Results for crystals of space group P6_3/mmc: net spin moment per atom and density of states near the Fermi level

The table below lists the net spin moment per atom and density of states near the Fermi level I have calculated so far for 9 crystals of space group P6_3/mmc, using PBEsol in GPAW 26.7.0. The starting point was a set of structures relaxed earlier with PBE. The column of mean atomic mass is derived from the formula of each crystal rather than calculated.

```
crystal  mean atomic mass (u)  net moment per atom (μB)  DOS within 0.2 eV of the Fermi level (states/eV per atom)
Cr2GeC                     47                     0.000                                                      0.977
Mn3Sn                      71                     1.262                                                      0.961
Fe3Sn                      72                     1.713                                                      0.659
MnGaPt                    107                     1.213                                                      0.632
InCoO3                     44                     0.336                                                      0.608
MnInPt                    122                     1.306                                                      0.568
InFeO3                     44                     0.902                                                      0.532
LaCrGe3                    82                     0.268                                                      0.382
MnInO3                     44                     0.781                                                      0.182
```

I find the highest density of states near the Fermi level for Cr2GeC, at 0.977 states/eV per atom, and the lowest density of states near the Fermi level for MnInO3, at 0.182 states/eV per atom. The values of density of states near the Fermi level do not follow the mean atomic mass in any obvious way.